## Crystals that contain zinc: elastic constant C12 and transverse speed of sound

For 17 crystals that contain zinc, the elastic constant C12 and transverse speed of sound were calculated with MACE-MPA-0 using MACE 0.3.16. The results are given below.

| crystal | structure | C12 (GPa) | transverse speed of sound (km/s) |
|---|---|---|---|
| ZnPt3 | Cu3Au type | 174.96 | 1.91 |
| V4ZnC3 | P6_3/mmc | 145.43 | 4.54 |
| Sc2ZnO4 | spinel | 124.57 | 4.06 |
| ZnO | wurtzite | 111.56 | 2.72 |
| La2ZnGaNi8 | P-6m2 | 89.69 | 2.50 |
| Zn2CdO3 | P3m1 | 86.59 | 2.25 |
| Zn3HgO4 | P3m1 | 85.65 | 1.76 |
| Zn3Au | Cu3Au type | 77.66 | 1.36 |
| ZnCdO2 | P-4m2 | 63.43 | 2.11 |
| ZnS | rock salt | 61.01 | 3.07 |
| Y3Zn2Pd | P4/mmm | 48.84 | 2.27 |
| ZnCuTe2 | P4/mmm | 48.29 | 1.75 |
| ZnCd3S4 | P-43m | 48.00 | 1.99 |
| Zn4CdTeS4 | R3m | 39.89 | 2.20 |
| Mg6ZnSe7 | R-3m | 38.41 | 2.93 |
| ZnAlSbSe | R3m | 33.62 | 2.22 |
| MgZnS2 | P-4m2 | 29.61 | 2.87 |

The transverse speed of sound ranges from 1.36 km/s for Zn3Au to 4.54 km/s for V4ZnC3. The elastic constant C12 and the transverse speed of sound show no clear relation in this table.